What follows are the calculated volume per atom, density and band gap of 13 crystals that contain phosphorus. The method was PBEsol+D3, and the program was SIESTA. PBEsol+D3 tends to underestimate band gaps compared with measurements.

| crystal | volume per atom (Å³) | density (g/cm³) | band gap (eV) |
|---|---|---|---|
| AlIn4SbP4 (Cm) | 25.9 | 4.696 | 0.310 |
| Ga3P2N (Cc) | 16.7 | 4.713 | 1.111 |
| BaCd2P2 (P-3m1) | 24.2 | 5.824 | 0.890 |
| AsPTe3 (P2/m) | 26.1 | 6.215 | 0.000 |
| Ga3AsP2 (I-4m2) | 21.0 | 4.564 | 1.387 |
| Ga4AsP3 (P-43m) | 20.7 | 4.474 | 1.240 |
| AlGa3P4 (P-4m2) | 20.2 | 3.695 | 1.474 |
| In2PN (Cm) | 20.1 | 5.678 | 0.000 |
| CsNa2P (Heusler) | 26.3 | 3.317 | 0.932 |
| CdGeP2 (I-42d) | 22.0 | 4.665 | 0.962 |
| Ga2InP3 (P6_3mc) | 21.9 | 4.394 | 0.911 |
| Ga3SbAsP (Cm) | 23.6 | 5.125 | 0.370 |
| Ga4As3P (P-43m) | 22.0 | 5.042 | 0.888 |

The density spans a range from 3.317 g/cm³ for CsNa2P to 6.215 g/cm³ for AsPTe3. Look down the table, and a pattern appears. A larger band gap generally goes with a lower density. Ga3AsP2 and CsNa2P go against this tendency. Ga3AsP2 has the larger band gap, 1.387 eV against 0.932 eV. Yet its density is higher, 4.564 g/cm³ against 3.317 g/cm³.